We report the band gap, layer spacing and mean nearest-neighbour distance of 6 sheets that contain sulfur, calculated at the PBE+D3(BJ) level with GPAW.

```
crystal	form	band gap (eV)	layer spacing (Å)	mean nearest-neighbour distance (Å)
ScAuSeS	2 layers	0.00	6.3428	2.48
ZrSeS	parallel, Se over Se	0.52	5.9054	2.60
AlInS3	2 layers	1.15	8.9528	2.40
SiSeS	parallel, Se over Se	0.43	5.8986	2.37
GaSbSe2S	turned 180°, Se over Sb	0.45	9.2002	2.62
MoTeS	parallel, Te over S	0.00	7.0603	2.52
```

For the crystals listed, knowledge of the band gap gives little indication of the layer spacing.